## Calculated effective electron mass and minimum direct gap for crystals that contain sulfur

The table below covers 9 crystals that contain sulfur. The effective electron mass and minimum direct gap in it were calculated with LDA, using VASP 6.6.1. The structures weren't relaxed again. They had been relaxed with r2SCAN before. The mean atomic mass isn't something we calculated. It follows directly from the formula.

| crystal | structure | electron mass (mₑ) | minimum direct gap (eV) | mean atomic mass (u) |
|---|---|---|---|---|
| LiYS2 | I-42d | 0.81 | 2.981 | 40 |
| ScGe3H3S6 | R3m | 0.65 | 1.143 | 35 |
| NaLiY2S4 | Cm | 0.48 | 1.709 | 42 |
| Cu2B2SeS3 | C2 | 0.44 | 1.502 | 40 |
| Sr2Sb2S3O2 | C2/m | 0.35 | 1.090 | 61 |
| K2Na2H4SeS3 | Cm | 0.33 | 2.564 | 25 |
| Cu2S | P4_32_12 | 0.25 | 0.820 | 53 |
| MgIn4HgS8 | F-43m | 0.08 | 0.845 | 67 |
| Zn3HgSe2S2 | Cm | 0.06 | 0.300 | 77 |

Among these crystals, LiYS2 has the largest effective electron mass, 0.81 mₑ, while Zn3HgSe2S2 has the smallest, 0.06 mₑ. Now compare effective electron mass with minimum direct gap: crystals with a larger effective electron mass mostly have a larger minimum direct gap too. If you compare ScGe3H3S6 with K2Na2H4SeS3, it goes against the trend. ScGe3H3S6 has the larger effective electron mass (0.65 mₑ against 0.33 mₑ), and still its minimum direct gap (1.143 eV) is smaller than that of K2Na2H4SeS3 (2.564 eV).

Calculations of this kind do not show whether all of these crystals can be made, and some of them exist only on paper.